**Results for crystals that contain iron: formation energy and maximum atomic spin moment**

Below, the formation energy and maximum atomic spin moment are listed for 18 crystals that contain iron. These values were obtained from calculations with PBE in VASP 6.6.1. No calculation was needed for the mean atomic mass, since it follows from the formula.

```
crystal	structure	formation energy (eV/atom)	mean atomic mass (u)	max. spin moment of an atom (μB)
ZnFe9Au2	Pmmm	0.150	80	2.75
Ca4Fe3B2C3	C2/m	0.106	32	2.18
FeCo3Ni3Pd5	P31m	0.050	78	2.92
Fe21W2C6	Fm-3m	0.007	56	2.50
Cr6Fe8Ni8As7	I-42m	-0.032	60	3.07
Sc8Zr3Fe4	Fm-3m	-0.040	57	0.71
VFe2Rh	R-3m	-0.102	66	0.97
Fe12Pt2SiGe	I4/mmm	-0.128	73	2.62
Y2InFe	P6_3cm	-0.131	87	1.78
SrFe4Sb12	Im-3	-0.174	104	0.59
Y10Tl3Fe	P6_3/mmc	-0.235	111	0.00
MgFe2P	Pnma	-0.328	42	1.79
Sc4FeAu9Si7	P-6	-0.338	105	3.20
Lu4Fe6OsGe6	Im-3m	-0.429	98	1.51
Y6Fe4Pd13	Im-3m	-0.592	93	3.02
EuFe2As2	I4/mmm	-0.602	83	6.51
Sc3Fe2Ge3	Cmcm	-0.633	58	0.00
Ba3FeSb3	Cmce	-0.771	119	2.96
```

When the crystals are compared by mean atomic mass and by maximum atomic spin moment, no clear connection between the two is found. A clear difference in maximum atomic spin moment (0.59 μB against 3.20 μB) is found between SrFe4Sb12 and Sc4FeAu9Si7, even though their mean atomic masses (104 u and 105 u) are close.